The following entries cover 7 crystals of two elements. Their effective hole mass, band gap and effective electron mass are calculated values, obtained with TPSS in Quantum ESPRESSO. Before these calculations, the structures were relaxed with r2SCAN. The mean atomic mass requires no calculation beyond the formula itself.

```json
[
  {"crystal": "MgO", "structure": "rock salt", "hole mass (mₑ)": 0.874, "mean atomic mass (u)": 20.2, "band gap (eV)": 5.146, "electron mass (mₑ)": 0.4},
  {"crystal": "HfO2", "structure": "fluorite", "hole mass (mₑ)": 0.719, "mean atomic mass (u)": 70.2, "band gap (eV)": 3.935, "electron mass (mₑ)": 0.8},
  {"crystal": "K2S3", "structure": "Cmc2_1", "hole mass (mₑ)": 2.851, "mean atomic mass (u)": 34.9, "band gap (eV)": 1.538, "electron mass (mₑ)": 0.6},
  {"crystal": "ZrO2", "structure": "fluorite", "hole mass (mₑ)": 0.710, "mean atomic mass (u)": 41.1, "band gap (eV)": 3.541, "electron mass (mₑ)": 0.8},
  {"crystal": "Rb2S3", "structure": "Cmc2_1", "hole mass (mₑ)": 3.312, "mean atomic mass (u)": 53.4, "band gap (eV)": 1.585, "electron mass (mₑ)": 0.6},
  {"crystal": "Cs2S3", "structure": "Cmc2_1", "hole mass (mₑ)": 3.782, "mean atomic mass (u)": 72.4, "band gap (eV)": 1.643, "electron mass (mₑ)": 0.7},
  {"crystal": "CsS", "structure": "P-62m", "hole mass (mₑ)": 2.025, "mean atomic mass (u)": 82.5, "band gap (eV)": 1.909, "electron mass (mₑ)": 0.6}
]
```

Crystals with a larger band gap tend to have a smaller effective hole mass, although the relation is not strict. One exception is MgO: its band gap of 5.146 eV is larger than the 3.541 eV of ZrO2, but its effective hole mass, 0.874 mₑ, is larger than that of ZrO2, 0.710 mₑ.